All entries in the table below, the volume per atom and band gap of 10 crystals that contain gallium, are results of calculations with r2SCAN performed in GPAW.

\begin{tabular}{lrr}
\hline
crystal & volume per atom (Å³) & band gap (eV) \\
\hline
GaIr (Pnma) & 14.8 & 0.00 \\
GaInSb2 (P3m1) & 31.8 & 0.00 \\
GaAl3N4 (Pm-3m) & 8.6 & 2.48 \\
Ga3AuAs2Se2 (P-4m2) & 23.9 & 0.00 \\
GaIn3Se4 (I-42m) & 27.0 & 0.16 \\
GaIn2As3 (I-4m2) & 26.5 & 0.22 \\
GaAg2BiS4 (I-42m) & 24.7 & 0.83 \\
Ga2InSb2P (I-4m2) & 27.6 & 0.30 \\
LiGa2Cd (P2/m) & 17.7 & 0.00 \\
GaCdS2Cl (P2/m) & 23.1 & 1.15 \\
\hline
\end{tabular}

The volume per atom spans a range from 8.6 Å³ for GaAl3N4 to 31.8 Å³ for GaInSb2. No clear connection between the volume per atom and the band gap emerges from these data. If we separate out the 4 crystals that contain indium, their mean volume per atom comes to 28.2 Å³, while the rest average 18.8 Å³.